# Calculated lattice parameter a, maximum zone-centre phonon frequency without LO shift and minimum optical phonon frequency for crystals of space group P-6m2 that contain tellurium

I calculated the lattice parameter a, maximum zone-centre phonon frequency without LO shift and minimum optical phonon frequency of 8 crystals of space group P-6m2 that contain tellurium with r2SCAN+rVV10, using the unnamed code, and the values are collected in the table below. The mean atomic mass I list is simply worked out from the formula of each crystal.

\begin{tabular}{lrrrr}
\hline
crystal & a (Å) & mean atomic mass (u) & max. phonon at Γ, no LO shift (cm⁻¹) & min. optical phonon at Γ (cm⁻¹) \\
\hline
PtMoTe4 & 3.660 & 133.57 & 273.7 & 24.5 \\
MoTeSe & 3.419 & 100.84 & 340.6 & 24.5 \\
NbMoTe4 & 3.615 & 116.54 & 278.9 & 23.1 \\
WMoTe4 & 3.540 & 131.70 & 291.6 & 22.8 \\
TiMoTe4 & 3.641 & 109.04 & 293.3 & 21.9 \\
ZrWTe2S2 & 3.328 & 99.06 & 408.4 & 21.8 \\
InTe & 4.312 & 121.21 & 206.2 & 16.9 \\
MoSnTe4 & 3.641 & 120.84 & 281.9 & 11.7 \\
\hline
\end{tabular}

- I see a general trend: a larger lattice parameter a usually comes with a lower maximum zone-centre phonon frequency without LO shift.
- One case that goes against this is TiMoTe4 and NbMoTe4: TiMoTe4 has the larger lattice parameter a of the two (3.641 Å against 3.615 Å), yet its maximum zone-centre phonon frequency without LO shift of 293.3 cm⁻¹ is higher than the 278.9 cm⁻¹ of NbMoTe4.
- InTe comes out on top in lattice parameter a at 4.312 Å, while ZrWTe2S2 sits at the bottom with 3.328 Å.